The table lists the densities of 11 crystals of space group P-6m2, calculated with PBE in VASP. The mean atomic mass is derived from the formula alone.

| crystal | density (g/cm³) | mean atomic mass (u) |
|---|---|---|
| BeB | 2.3 | 9.9 |
| Mg7Se | 2.3 | 31.1 |
| Hf3S5 | 6.5 | 87.0 |
| HfC5 | 7.5 | 39.8 |
| SrNbB2 | 4.1 | 50.5 |
| In3As | 6.9 | 104.8 |
| Zn3SnO3 | 5.6 | 51.8 |
| Ti3BiO3 | 5.2 | 57.2 |
| Al2W3 | 11.4 | 121.1 |
| GaHgS | 7.3 | 100.8 |
| Ti3Se | 5.2 | 55.6 |

Where the density is higher, the mean atomic mass is usually higher as well. HfC5 runs against this: its density is higher than that of Ti3BiO3 (7.5 g/cm³ against 5.2 g/cm³), yet its mean atomic mass is lower (39.8 u against 57.2 u). Because density is the mean atomic mass divided by the volume per atom, the larger volume per atom of Ti3BiO3 decides the comparison. It is 18.19 Å³, against 8.80 Å³ for HfC5, so Ti3BiO3 is the less dense of the two in spite of its heavier atoms.